**Crystals of space group I-4m2: minimum direct gap, density and mean nearest-neighbour distance**

This table gives the minimum direct gap, density and mean nearest-neighbour distance of 16 crystals of space group I-4m2 as calculated with WC in SIESTA. Unlike the other columns, the mean atomic mass needs no calculation. It is fixed by the chemical formula.

```
crystal	mean atomic mass (u)	minimum direct gap (eV)	density (g/cm³)	mean nearest-neighbour distance (Å)
HfTiO4	48.4	2.51	6.4	1.9798
Al2AgAsSe2	65.8	0.89	4.5	2.4777
MgCd2SeS2	65.4	1.42	4.3	2.5197
Cd2HgTe3	134.7	0.34	6.6	2.8022
Cd3TeS2	88.2	0.58	5.3	2.5908
Si2Ge3Sn	65.5	0.23	4.5	2.4668
Mg2HgTe2Se	97.2	0.99	5.2	2.6967
CaMgNCl	28.5	1.42	2.8	2.2696
CaMgNF	24.3	0.89	3.0	2.2564
Mg5Se4S	46.9	2.61	3.0	2.5600
Zn3TeS2	64.6	1.19	4.8	2.4069
Cd5Se4S	91.0	0.65	5.4	2.6195
AlGa2Sb3	88.6	0.35	5.0	2.6659
Be2HgTe2Se	92.1	0.85	6.5	2.4253
Al5AsP4	33.4	1.50	2.6	2.3903
ZrHfSi2O8	37.8	5.05	5.8	1.7173
```

Crystals with a larger mean nearest-neighbour distance tend to have a higher mean atomic mass as well. The tendency does not hold for Mg5Se4S compared with Be2HgTe2Se. With 2.5600 Å its mean nearest-neighbour distance is larger than the 2.4253 Å of Be2HgTe2Se, while its mean atomic mass of 46.9 u is lower than 92.1 u. Be2HgTe2Se and Al5AsP4 sit almost level in mean nearest-neighbour distance (2.4253 Å and 2.3903 Å), while their mean atomic mass values, 92.1 u and 33.4 u, are well apart. No crystal here exceeds Cd2HgTe3 in mean nearest-neighbour distance, which reaches 2.8022 Å, and none falls below ZrHfSi2O8, which comes to 1.7173 Å.